**Calculated formation energy and minimum direct gap for crystals that contain lead**

In the following table, 8 crystals that contain lead are compared by their formation energy and minimum direct gap. These values come from calculations with r2SCAN+D3(BJ) in VASP.

| crystal | structure | formation energy (eV/atom) | minimum direct gap (eV) |
|---|---|---|---|
| HgPbSe2 | R3m | -0.2469 | 0.9 |
| K2Hg3Pb2S8 | C2 | -0.5358 | 1.3 |
| SiPbAs2 | R3m | 0.0523 | 0.5 |
| CdPbTe2 | R3m | -0.2812 | 1.0 |
| ZrPbBr6 | P312 | -1.6074 | 3.0 |
| PbO | Pbcm | -1.2889 | 2.7 |
| HgPbTe2 | R3m | -0.1527 | 0.9 |
| SrPbBr4 | P4/nmm | -1.7619 | 3.3 |

Among these crystals, the minimum direct gap is largest for SrPbBr4 (3.3 eV) and smallest for SiPbAs2 (0.5 eV). In most cases, a crystal with a higher formation energy has a smaller minimum direct gap. A mean minimum direct gap of 1.0 eV is found for the 3 crystals that contain mercury, while the other crystals have a mean of 2.1 eV.